# Point defects in crystals that contain oxygen: change in volume per atom and substitution energy

The table below lists the calculated change in volume per atom and substitution energy of 10 point defects in crystals that contain oxygen. All values were obtained with HSE06 in the unnamed code.

```
crystal    crystal structure                      defect  change in volume (%)  substitution energy (eV)
SrTiO3                I4/mcm  Ru-doped, cell of 40 atoms                  -1.1                       8.0
ZrO2                  P2_1/c  Ce-doped, cell of 24 atoms                   2.8                       0.4
BaWO4                 I4_1/a  Cs-doped, cell of 24 atoms                   4.9                       6.6
IrO2                P4_2/mnm  Lu-doped, cell of 24 atoms                   3.9                      -5.5
Ca3GeO                 Pm-3m   S-doped, cell of 40 atoms                   4.4                       3.5
TiO2                I4_1/amd  Pt-doped, cell of 30 atoms                   0.8                       9.2
Cu2O                   Pn-3m  Rh-doped, cell of 24 atoms                   0.4                       1.1
SrCaRu2O6               Amm2   H-doped, cell of 30 atoms                  -0.3                       2.4
La2O3                  P-3m1   V-doped, cell of 45 atoms                  -0.6                       2.7
Zr3O                  P6_322  Se-doped, cell of 24 atoms                   5.0                       4.0
```

The change in volume per atom ranges from -1.1 % for Ru-doped SrTiO3 to 5.0 % for Se-doped Zr3O. Comparing the substitution energy with the change in volume per atom across the table reveals no consistent pattern. Defect energies here refer to neutral defects and to exchange of atoms with the pure elements.